The table lists the density and mean nearest-neighbour distance of 13 crystals that contain silicon, calculated with PBEsol in the unnamed plane-wave code.

```
crystal	structure	density (g/cm³)	mean nearest-neighbour distance (Å)
TiSiO4	I4_1md	4.27	1.7899
Si2C	C2/m	3.26	1.9121
NbSiC2	R3m	4.96	1.9537
Si4GeSn2C	Pm	4.33	2.2030
Si9C	R3m	2.43	2.2123
CoNiIrSi6	Imm2	6.53	2.3209
V2Mn2SiGe	P4mm	6.83	2.3721
Ti4Ni5SiGe2	C2	6.95	2.4245
Pt2MoSi3	Pmc2_1	10.86	2.4334
Ta3PtSi4	Pm	11.71	2.4708
SiGe7Sn2	Cm	5.20	2.4735
Ta3WSi2	Fmm2	14.05	2.5683
CdCuAgSiTe4	I-4	5.92	2.5991
```

With 2.5991 Å, CdCuAgSiTe4 has the largest mean nearest-neighbour distance of all, while the mean nearest-neighbour distance of TiSiO4, 1.7899 Å, is the smallest in the table. As a tendency, the density is higher in those crystals whose mean nearest-neighbour distance is larger. CdCuAgSiTe4 and Pt2MoSi3 depart from this pattern. The mean nearest-neighbour distance is larger for CdCuAgSiTe4 (2.5991 Å) than for Pt2MoSi3 (2.4334 Å), yet the density of CdCuAgSiTe4, at 5.92 g/cm³, is lower than the 10.86 g/cm³ found for Pt2MoSi3. Similar mean nearest-neighbour distances, 2.4708 Å and 2.4735 Å, go with clearly different densities in Ta3PtSi4 and SiGe7Sn2: 11.71 g/cm³ and 5.20 g/cm³.